The 9 films that contain tellurium in the table below were calculated with RPBE in SIESTA, and for each we give the electron affinity and ionisation energy. The geometries used throughout were relaxed beforehand with PBE, a different method from the one used for the properties.

\begin{tabular}{lrrrr}
\hline
crystal & crystal structure & film & electron affinity (eV) & ionisation energy (eV) \\
\hline
Mg2Zn2HgTe5(11-20) & R3m & 9.1 Å & 3.5 & 5.4 \\
TlBiTe2(10-10) & R-3m & 5.3 Å & 4.4 & 4.5 \\
Mg2Cd2TeSe3(11-20) & P3m1 & 4.4 Å & 3.1 & 5.9 \\
CdPbTe2(11-20) & R-3m & 9.0 Å & 3.8 & 4.6 \\
MgZn4Te5(11-20) & R3m & 6.6 Å & 3.2 & 5.3 \\
Ag2Te(001) & P2\_1/c & 15.5 Å & 3.9 & 3.9 \\
RuTeSe(100) & Pmn2\_1 & 7.9 Å & 4.5 & 4.5 \\
GaCuTeSe(010) & Cc & 4.2 Å & 3.4 & 5.0 \\
Mg2ZnHgTe4(11-20) & R3m & 4.6 Å & 3.0 & 5.5 \\
\hline
\end{tabular}

Crystals with a higher ionisation energy tend to have a smaller electron affinity, though not necessarily without exceptions. Compare RuTeSe(100) and Ag2Te(001). RuTeSe(100) has the higher ionisation energy, 4.5 eV against 3.9 eV, yet the electron affinity of RuTeSe(100), at 4.5 eV, is larger than the 3.9 eV of Ag2Te(001). The mean electron affinity is 3.2 eV among the 4 entries that contain magnesium and 4.0 eV among those that do not.